### A table of crystals that contain boron with their minimum optical phonon frequency and formation energy

We start from a table of 16 crystals that contain boron. The columns give the minimum optical phonon frequency and formation energy, which were obtained from PBEsol calculations run in the unnamed code.

<table>
<tr><th>crystal</th><th>min. optical phonon at Γ (cm⁻¹)</th><th>formation energy (eV/atom)</th></tr>
<tr><td>Cu2B2SeS3 (C2)</td><td>86</td><td>-0.35</td></tr>
<tr><td>SrB2C2 (I4/mcm)</td><td>143</td><td>-0.31</td></tr>
<tr><td>LiNiBC (P4/nmm)</td><td>-76</td><td>0.53</td></tr>
<tr><td>GaAg2BS4 (I-4)</td><td>33</td><td>-0.42</td></tr>
<tr><td>GaB6P7 (R3m)</td><td>71</td><td>-0.32</td></tr>
<tr><td>TiNi2B (Heusler)</td><td>115</td><td>-0.19</td></tr>
<tr><td>GaBP2 (Ima2)</td><td>85</td><td>-0.18</td></tr>
<tr><td>BaB2H2 (P-3m1)</td><td>221</td><td>0.01</td></tr>
<tr><td>WMoSiB (P3m1)</td><td>171</td><td>-0.14</td></tr>
<tr><td>AlB2SbP2 (P3m1)</td><td>93</td><td>0.01</td></tr>
<tr><td>NbBC2 (P6_3mc)</td><td>-98</td><td>0.55</td></tr>
<tr><td>LiGeBO4 (I-4)</td><td>230</td><td>-2.16</td></tr>
<tr><td>AlB5As2P4 (P3m1)</td><td>73</td><td>-0.11</td></tr>
<tr><td>B2SbN3 (Cmc2_1)</td><td>64</td><td>-0.45</td></tr>
<tr><td>B6Sb5P (P31m)</td><td>98</td><td>0.26</td></tr>
<tr><td>Al2BSb2As (Cm)</td><td>67</td><td>0.03</td></tr>
</table>

There is no obvious tendency linking formation energy and minimum optical phonon frequency among these crystals. The 3 crystals that contain carbon have a mean minimum optical phonon frequency of -10 cm⁻¹. For the others, the mean is 108 cm⁻¹. If we sort by minimum optical phonon frequency, LiGeBO4 comes out on top with 230 cm⁻¹ and NbBC2 ends up last with -98 cm⁻¹. Before going on, check the phonon frequencies for negative values. A negative value here means the frequency is imaginary, and that in turn means the structure is not stable in this form.